### Worked example: band gaps for crystals that contain oxygen

This exercise uses calculated data for 8 crystals that contain oxygen. The table gives band gaps, obtained with HSE06 in the unnamed plane-wave code. The crystal structures were relaxed beforehand with r2SCAN. Note on the mass column: it comes from the formula alone, not from the calculations.

```
crystal           band gap (eV)  mean atomic mass (u)
Lu2O3 (R3m)                 4.4                 79.59
HfO2 (Pca2_1)               6.1                 70.16
Hf3SnO8 (Immm)              4.5                 65.18
ScBiO3 (I4/mcm)             1.8                 60.39
HfTi2WO8 (Cmmm)             0.0                 48.84
Zr3HfO8 (I4/mmm)            5.0                 48.35
Nb2O5 (Pbam)                4.0                 37.97
ScGa3O6 (R32)               4.9                 35.01
```

Now we compare the band gap with the mean atomic mass. In this table, no clear relation between them can be seen. Look at the column for the band gap. Its largest entry, 6.1 eV, is that of HfO2. Its smallest entry, 0.0 eV, is that of HfTi2WO8.